## Results for crystals that contain indium: band gaps

We calculated the band gaps of 7 crystals that contain indium with HSEsol, using VASP. The values are collected below. Structure relaxation was done earlier, with PBEsol. The column for mean atomic mass is taken from the formula of each crystal rather than calculated.

```
crystal        structure  mean atomic mass (u)  band gap (eV)
InBO3               R-3c                  34.7          4.619
ScGa2InO6             R3                  39.5          4.414
Al2GaInS6             R3                  43.1          2.655
Ga2InN3            P-3m1                  49.4          1.602
Al2InSbAs2          P3m1                  73.4          1.018
AlGaIn2Sb2As2         Pm                  90.0          0.573
Zn2Ga3InTe8           C2                 105.4          1.683
```

There is a general tendency for the mean atomic mass to be lower in crystals where the band gap is larger. The tendency does not hold for Zn2Ga3InTe8 and Al2InSbAs2. With a band gap of 1.683 eV against 1.018 eV, Zn2Ga3InTe8 still has a mean atomic mass of 105.4 u, which is higher than the 73.4 u of Al2InSbAs2. The largest band gap in the table belongs to InBO3 (4.619 eV), the smallest to AlGaIn2Sb2As2 (0.573 eV).